The table lists minimum direct gaps for 7 crystals that contain indium, calculated with HSE03 in VASP. Geometry came from a prior PBEsol relaxation. Atomic masses were taken from the formulas. They are not calculation output.

```
crystal    structure  mean atomic mass (u)  minimum direct gap (eV)
Al3InO6          R-3                  29.2                     5.35
Al3InN4           Cm                  31.5                     3.26
Sc2InN3         Immm                  41.1                     2.65
In4PbI6         Pbam                 129.8                     2.04
In4SeS3           Pm                  79.3                     1.99
Ga2InB2P5      I-4m2                  43.1                     1.00
AlInSbAs        P3m1                  84.6                     0.52
```

At the top of the minimum direct gap range is Al3InO6 with 5.35 eV. At the bottom is AlInSbAs with 0.52 eV. The table shows minimum direct gap falling as mean atomic mass rises. Crystals with a higher mean atomic mass mostly have a smaller minimum direct gap. The tendency does not hold for In4PbI6 and Ga2InB2P5. Despite a higher mean atomic mass (129.8 u against 43.1 u), In4PbI6 has a larger minimum direct gap, 2.04 eV against 1.00 eV.